## Point defects in crystals that contain oxygen: change in volume per atom, distance to the site's neighbours and gap between filled and empty levels

The table below lists change in volume per atom, distance to the site's neighbours and gap between filled and empty levels for 7 point defects in crystals that contain oxygen, calculated with PBEsol in CP2K 2026.2.

```
crystal       crystal structure                      defect  change in volume (%)  mean distance to neighbours (Å)  gap between filled and empty levels (eV)
TiO2                   P4_2/mnm   W-doped, cell of 24 atoms                  1.31                            1.933                                     0.000
ZrSiGeSnO8                   Pm                     12.5% N                  1.85                            2.017                                     0.768
LiNbO3                      R3c  Bi-doped, cell of 40 atoms                  1.62                            2.135                                     1.757
Pb3O4                      Pbam  Sn-doped, cell of 28 atoms                 −1.47                            2.152                                     0.796
SrBi2O6                   P-31m   P-doped, cell of 27 atoms                  5.60                            2.191                                     0.000
La2TaNbO8                    C2   Y-doped, cell of 24 atoms                 −2.86                            2.396                                     3.618
Sr2ZnCu2S2O2             I4/mmm                      25% Cl                  5.44                            2.952                                     0.000
```

In most pairs of crystals, the one with the larger gap between filled and empty levels has the smaller change in volume per atom. The tendency does not hold for ZrSiGeSnO8 with 12.5% N and W-doped TiO2. With gap between filled and empty levels values of 0.768 eV and 0.000 eV, the change in volume per atom of ZrSiGeSnO8 with 12.5% N is larger: 1.85 % against 1.31 %.